# Density of states near the Fermi level, work function, mean nearest-neighbour distance and surface energy for a set of films that contain copper

Calculations with PBEsol in GPAW provided the density of states near the Fermi level, work function, mean nearest-neighbour distance and surface energy of 8 films that contain copper, which are summarized in the table below.

| crystal | crystal structure | film | DOS within 0.2 eV of the Fermi level (states/eV per atom) | work function (eV) | mean nearest-neighbour distance (Å) | surface energy (J/m²) |
|---|---|---|---|---|---|---|
| CuIr(110) | P4/mmm | 11.3 Å | 1.718 | 5.290 | 2.59 | 2.494 |
| CuPd3(100) | I4/mmm | 3.8 Å | 1.679 | 5.151 | 2.59 | 1.918 |
| CoCuSi2(010) | Pmc2_1 | 11.3 Å | 0.483 | 4.055 | 2.29 | 1.881 |
| Al2Cu(110) | antifluorite | 10.1 Å | 0.336 | 4.578 | 2.47 | 1.413 |
| CuAg(001) | P4/nmm | 14.3 Å | 0.305 | 4.543 | 2.58 | 1.143 |
| CdCuGe(010) | Ima2 | 9.5 Å | 0.395 | 4.120 | 2.53 | 1.020 |
| SrCu2As2(100) | I4/mmm | 4.1 Å | 0.459 | 3.460 | 2.52 | 0.890 |
| CuAu2(0001) | P-3m1 | 13.3 Å | 0.291 | 4.985 | 2.66 | 0.811 |

The highest surface energy in the table belongs to CuIr(110), at 2.494 J/m², and the lowest to CuAu2(0001), at 0.811 J/m². The surface energy and the density of states near the Fermi level tend to rise together: a higher surface energy usually comes with a higher density of states near the Fermi level. Not every pair follows the rule. For Al2Cu(110) the surface energy is 1.413 J/m² and for SrCu2As2(100) it is 0.890 J/m², yet the density of states near the Fermi level of Al2Cu(110) (0.336 states/eV per atom) is lower than that of SrCu2As2(100) (0.459 states/eV per atom). CuPd3(100) and CoCuSi2(010) have nearly the same surface energy (1.918 J/m² and 1.881 J/m²), but their density of states near the Fermi level differs clearly: 1.679 states/eV per atom against 0.483 states/eV per atom.